**Values of gap between filled and empty levels, maximum shift of a host atom and outward shift of the neighbours for point defects in crystals that contain scandium**

The table lists gap between filled and empty levels, maximum shift of a host atom and outward shift of the neighbours for 9 point defects in crystals that contain scandium. All values were calculated with PBEsol in VASP.

| crystal | crystal structure | defect | gap between filled and empty levels (eV) | max. shift of a host atom (Å) | mean outward shift of neighbours (Å) |
|---|---|---|---|---|---|
| Sc2AlIn2N5 | C2/m | Al-on-In antisite, cell of 30 atoms | 1.512 | 0.210 | −0.096 |
| YScO3 | R3c | Sc-on-Y antisite, cell of 30 atoms | 4.279 | 0.151 | −0.097 |
| Sc2Al2InN5 | R-3m | N vacancy (next to 3 Al and 3 Sc), cell of 39 atoms | 0.000 | 0.081 | 0.066 |
| Sc2AlGaS6 | R3 | Ga-on-Sc antisite (site 1 of 2), cell of 30 atoms | 1.252 | 0.079 | −0.075 |
| YSc5N6 | P2/m | Y-on-Sc antisite (site 2 of 3), cell of 24 atoms | 0.000 | 0.060 | 0.059 |
| ScAlIn2N4 | R-3m | In-on-Sc antisite, cell of 32 atoms | 1.324 | 0.053 | 0.047 |
| ScGaN2 | P3m1 | N vacancy (next to 3 Ga and 1 Sc), cell of 35 atoms | 0.000 | 0.148 | −0.023 |
| Y2Sc3InN6 | C2/m | In-on-Y antisite, cell of 24 atoms | 0.896 | 0.061 | 0.004 |
| ScInN2 | R-3m | Sc vacancy, −2% biaxial strain in the (0001) plane, cell of 27 atoms | 0.000 | 0.162 | 0.161 |

The gap between filled and empty levels and the outward shift of the neighbours tend to move in opposite directions in this table. The tendency fails for the In-on-Sc antisite in ScAlIn2N4 and the N vacancy in ScGaN2. The gap between filled and empty levels is 1.324 eV for the In-on-Sc antisite in ScAlIn2N4 and 0.000 eV for the N vacancy in ScGaN2. The outward shift of the neighbours is 0.047 Å for the In-on-Sc antisite in ScAlIn2N4 and −0.023 Å for the N vacancy in ScGaN2, so that of the In-on-Sc antisite in ScAlIn2N4 is larger.